## Formation energies in crystals of space group P6_3/mmc that contain sulfur

Below are formation energies for 9 crystals of space group P6_3/mmc that contain sulfur. The values come from PBEsol calculations run in VASP 6.6.1. The mean atomic mass is not a calculated result. It follows from the formula.

| crystal | formation energy (eV/atom) | mean atomic mass (u) |
|---|---|---|
| HgS | -0.085 | 116 |
| BaNbS3 | -1.559 | 65 |
| Ir2CS | 0.704 | 107 |
| TaInS2 | -0.936 | 90 |
| NaLiS | -1.175 | 21 |
| PbSbS2 | -0.098 | 98 |
| Zr2P2S | -0.872 | 55 |
| SrSnS3 | -0.936 | 61 |
| Ta2CS | -0.810 | 101 |

Mean atomic mass and formation energy tend to rise together. A higher mean atomic mass usually comes with a higher formation energy. BaNbS3 and Zr2P2S go against this. BaNbS3 has the higher mean atomic mass (65 u against 55 u), yet its formation energy is lower: -1.559 eV/atom against -0.872 eV/atom. Ir2CS has the highest formation energy in the table, 0.704 eV/atom. BaNbS3 has the lowest, -1.559 eV/atom.